Table of density of states near the Fermi level, defect formation energy and maximum atomic spin moment for point defects in crystals that contain nickel

Calculated quantities: density of states near the Fermi level, defect formation energy and maximum atomic spin moment. Set: 6 point defects in crystals that contain nickel. Method: PBE. Program: VASP 6.6.1.

\begin{tabular}{lrrrrr}
\hline
crystal & crystal structure & defect & DOS within 0.4 eV of the Fermi level (states/eV per atom) & defect formation energy (eV) & max. spin moment of an atom (μB) \\
\hline
FeNi6Pt & P4/mmm & Fe vacancy, cell of 31 atoms & 1.29 & 1.8 & 2.86 \\
NiPd & R-3m & Pd vacancy, cell of 31 atoms & 1.49 & 1.5 & 0.86 \\
MnNi6Se8 & Fm-3m & Se vacancy (5-fold site), cell of 29 atoms & 0.76 & 1.3 & 2.94 \\
Co2NiSi6 & P-3m1 & Co-on-Si antisite (next to 4 Co), cell of 36 atoms & 0.34 & 1.2 & 1.05 \\
MnInNi2 & Heusler & Mn-on-Ni antisite, cell of 32 atoms & 0.74 & 1.1 & 3.58 \\
FeNiPt & Cm & Pt-on-Fe antisite (next to 3 Fe, 6 Ni and 3 Pt), cell of 36 atoms & 1.00 & -0.1 & 2.97 \\
\hline
\end{tabular}

Crystals with a higher defect formation energy mostly have a smaller maximum atomic spin moment. The tendency does not hold for the Fe vacancy in FeNi6Pt compared with the Pd vacancy in NiPd. Although the defect formation energy of the Fe vacancy in FeNi6Pt is higher (1.8 eV against 1.5 eV), its maximum atomic spin moment, 2.86 μB, is larger than the 0.86 μB of the Pd vacancy in NiPd. The largest value of defect formation energy is found for the Fe vacancy in FeNi6Pt, the smallest for the Pt-on-Fe antisite in FeNiPt. The two values are 1.8 eV and -0.1 eV. Conditions: neutral defects. Reference for exchanged atoms: the pure elements.